Calculated work function and density of states near the Fermi level for films with (001) faces

Calculations with PBEsol in CP2K 2026.2 give the work function and density of states near the Fermi level shown here. The set holds 11 films with (001) faces.

\begin{tabular}{lrrrr}
\hline
crystal & crystal structure & film & work function (eV) & DOS within 0.2 eV of the Fermi level (states/eV per atom) \\
\hline
Ni3RuSi4(001) & – & 9 Å, Ru at the surface & 4.6 & 0.451 \\
NiSi(001) & – & 9 Å, Ni at the surface & 4.9 & 0.330 \\
TaNb2CN2(001) & Immm & 9.4 Å & 3.5 & 0.538 \\
YNi(001) & Pnma & 11.0 Å & 3.2 & 0.650 \\
TiGe2(001) & Fddd & 6.5 Å & 4.4 & 1.076 \\
IrWO4(001) & P2\_1/c & 5.2 Å & 6.1 & 0.563 \\
Hf2PtSi3(001) & – & 8 Å, Pt at the surface & 5.0 & 0.675 \\
PdGe(001) & Pnma & 12.4 Å & 4.5 & 0.463 \\
CoNiB2(001) & P2\_1/m & 10.7 Å & 4.7 & 0.503 \\
Hf2NbN3(001) & Immm & 9.5 Å & 3.6 & 0.491 \\
TiTaSi(001) & – & 7 Å, Ta at the surface & 4.8 & 1.124 \\
\hline
\end{tabular}

Density of states near the Fermi level spans from 0.330 states/eV per atom for NiSi(001) to 1.124 states/eV per atom for TiTaSi(001). So TiTaSi(001) has the highest density of states near the Fermi level and NiSi(001) the lowest density of states near the Fermi level. Density of states near the Fermi level and work function do not follow each other in any clear way in this set. The 4 crystals that contain nickel have a mean density of states near the Fermi level of 0.484 states/eV per atom. The others average 0.704 states/eV per atom.